# Calculated gap between filled and empty levels and defect formation energy for point defects in crystals that contain tin

The table below gives the gap between filled and empty levels and defect formation energy of 12 point defects in crystals that contain tin, as calculated with rev-vdW-DF2 in VASP 6.6.1.

| crystal | crystal structure | defect | gap between filled and empty levels (eV) | defect formation energy (eV) |
|---|---|---|---|---|
| GeSnSeS | Pm | S vacancy (next to 3 Ge), cell of 31 atoms | 0.124 | 2.4 |
| PtSnSe3S | Pm | Pt-on-Se antisite (site 3 of 6), cell of 24 atoms | 0.287 | 0.8 |
| Al2CdSnO6 | P-3m1 | O vacancy (next to 3 Al), cell of 29 atoms | 0.000 | 6.4 |
| MgSnO2 | Pm | Mg-on-Sn antisite (site 1 of 3), cell of 24 atoms | 1.476 | -2.1 |
| GeSn3Se4S4 | P-3m1 | Kr interstitial, cell of 37 atoms | 0.173 | 1.7 |
| PtSnSe2S2 | P3m1 | Pt-on-Se antisite (site 1 of 2), cell of 24 atoms | 0.576 | 1.1 |
| MgSn3O4 | Pmm2 | Mg-on-Sn antisite (site 2 of 2), cell of 32 atoms | 0.984 | -2.0 |
| SnSeS | P3m1 | Se-on-S antisite (site 3 of 4), cell of 36 atoms | 0.318 | 0.2 |
| ZrHfSn2Se4S4 | P3m1 | Se vacancy (site 3 of 4), cell of 35 atoms | 0.212 | 1.1 |
| SnSb2Te4 | R-3m | Te-on-Sn antisite, cell of 28 atoms | 0.000 | 1.4 |
| NiSnCl2O2 | Pmm2 | Cl vacancy (next to 2 Ni), cell of 23 atoms | 0.056 | 2.1 |
| SnPbO2 | P4mm | Sn-on-Pb antisite, cell of 32 atoms | 0.685 | -0.4 |

- The highest defect formation energy in the table is found for the O vacancy in Al2CdSnO6 (6.4 eV), and the lowest for the Mg-on-Sn antisite in MgSnO2 (-2.1 eV).
- Where the defect formation energy is higher, the gap between filled and empty levels is mostly smaller.
- An exception is seen with the S vacancy in GeSnSeS and the Te-on-Sn antisite in SnSb2Te4: the S vacancy in GeSnSeS has the higher defect formation energy (2.4 eV against 1.4 eV), yet its gap between filled and empty levels (0.124 eV) is larger than that of the Te-on-Sn antisite in SnSb2Te4 (0.000 eV).

Neutral defects were assumed throughout, with energies referred to exchange of atoms with the pure elements.